### Defect formation energy, outward shift of the neighbours and maximum shift of a host atom of gallium vacancies in crystals that contain nitrogen

For 9 gallium vacancies in crystals that contain nitrogen, the table gives defect formation energy, outward shift of the neighbours and maximum shift of a host atom as calculated with PBEsol in Quantum ESPRESSO.

```
crystal   crystal structure                                      defect  defect formation energy (eV)  mean outward shift of neighbours (Å)  max. shift of a host atom (Å)
AlGaPN                 P3m1                Ga vacancy, cell of 35 atoms                         2.864                                 0.258                            0.4
YSc2GaN4               Pmmm                Ga vacancy, cell of 31 atoms                         5.790                                 0.134                            0.2
GaIn2N3                P3m1  Ga vacancy (site 1 of 2), cell of 35 atoms                         6.676                                 0.562                            0.7
GaInN2                  R3m                Ga vacancy, cell of 27 atoms                         7.135                                 0.327                            0.4
Ga3InN4                P3m1  Ga vacancy (site 2 of 3), cell of 31 atoms                         7.424                                 0.164                            0.2
AlGaInN3               P3m1  Ga vacancy (site 2 of 2), cell of 35 atoms                         7.552                                 0.240                            0.3
Al2Ga3N5                 Cm  Ga vacancy (site 1 of 3), cell of 29 atoms                         7.570                                 0.178                            0.2
GaAlN2                P-4m2                Ga vacancy, cell of 31 atoms                         7.620                                 0.170                            0.2
Ga5InN6                P3m1  Ga vacancy (site 2 of 5), cell of 35 atoms                         7.672                                 0.288                            0.3
```

- A larger maximum shift of a host atom tends to go with a larger outward shift of the neighbours.
- The Ga vacancy in AlGaPN and the Ga vacancy in Ga5InN6 run against this: the Ga vacancy in AlGaPN has the larger maximum shift of a host atom (0.4 Å against 0.3 Å), yet its outward shift of the neighbours is smaller (0.258 Å against 0.288 Å).
- The outward shift of the neighbours is largest for the Ga vacancy in GaIn2N3 and smallest for the Ga vacancy in YSc2GaN4, at 0.562 Å and 0.134 Å.

Defect energies are for neutral defects, with atoms exchanged with the pure elements.